This table gives the maximum shift of a host atom and gap between filled and empty levels of 8 point defects in crystals that contain germanium. All values were calculated with r2SCAN+D3(BJ) using VASP 6.6.1.

| crystal | crystal structure | defect | max. shift of a host atom (Å) | gap between filled and empty levels (eV) |
|---|---|---|---|---|
| GeSn3Se4S4 | P-3m1 | Sn vacancy (next to 3 S and 3 Se), cell of 35 atoms | 2.8 | 0.5 |
| GeSnSe3S | P3m1 | Sn vacancy, cell of 23 atoms | 1.0 | 0.3 |
| GeSnS4 | P3m1 | Sn vacancy, cell of 23 atoms | 1.2 | 0.3 |
| GeSiC2 | R3m | Si vacancy, cell of 27 atoms | 0.3 | 0.1 |
| Mg8SiGe3 | Pm-3m | Mg vacancy, cell of 23 atoms | 0.1 | 0.0 |
| GaGeTe | R-3m | Te-on-Ge antisite, cell of 24 atoms | 0.3 | 0.0 |
| GeSn2Se6 | P-31m | Sn-on-Se antisite, cell of 27 atoms | 0.7 | 0.0 |
| GeSnSe2S2 | C2/m | Se vacancy, cell of 35 atoms | 0.3 | 0.0 |

Looking at the maximum shifts of a host atom and gaps between filled and empty levels together, a larger maximum shift of a host atom is mostly accompanied by a larger gap between filled and empty levels. The tendency does not hold for the Sn-on-Se antisite in GeSn2Se6 and the Si vacancy in GeSiC2. The maximum shift of a host atom of the Sn-on-Se antisite in GeSn2Se6 is larger (0.7 Å, against 0.3 Å for the Si vacancy in GeSiC2). Its gap between filled and empty levels is smaller (0.0 eV, against 0.1 eV).

The 4 crystals that contain sulfur have a mean maximum shift of a host atom of 1.3 Å, compared with 0.3 Å for the others. The smallest maximum shift of a host atom in this set is that of the Mg vacancy in Mg8SiGe3 (0.1 Å), and the largest is that of the Sn vacancy in GeSn3Se4S4 (2.8 Å).